Calculations with PBE in VASP gave the gap between filled and empty levels, outward shift of the neighbours and maximum shift of a host atom of 7 selenium vacancies. These values are collected in the table.

| crystal | crystal structure | defect | gap between filled and empty levels (eV) | mean outward shift of neighbours (Å) | max. shift of a host atom (Å) |
|---|---|---|---|---|---|
| Zn2Cd3HgSe6 | P3m1 | Se vacancy (site 3 of 6), cell of 35 atoms | 0.1 | 0.07 | 1.681 |
| Zn4TeSe3 | P-43m | Se vacancy, cell of 31 atoms | 1.5 | 0.02 | 0.740 |
| Cd3Te2Se | P3m1 | Se vacancy, cell of 23 atoms | 0.9 | -0.04 | 0.801 |
| ZnCdSeS | P3m1 | Se vacancy (next to 4 Cd), cell of 31 atoms | 1.3 | -0.21 | 0.700 |
| MgCd4Se5 | R3m | Se vacancy (site 1 of 5), cell of 29 atoms | 1.0 | -0.23 | 0.712 |
| InCuSe2 | P3m1 | Se vacancy (next to 1 Cu and 3 In), cell of 35 atoms | 0.0 | -0.23 | 0.482 |
| GeSe2 | I-42d | Se vacancy, cell of 23 atoms | 1.0 | -0.40 | 0.580 |

Where the maximum shift of a host atom is larger, the outward shift of the neighbours is mostly larger too. The Se vacancy in Cd3Te2Se is an exception. Its maximum shift of a host atom is larger than that of the Se vacancy in Zn4TeSe3, 0.801 Å against 0.740 Å. Yet its outward shift of the neighbours is smaller, -0.04 Å against 0.02 Å. The Se vacancy in Zn2Cd3HgSe6 has the largest maximum shift of a host atom in the table, at 1.681 Å. The Se vacancy in InCuSe2 has the smallest, at 0.482 Å.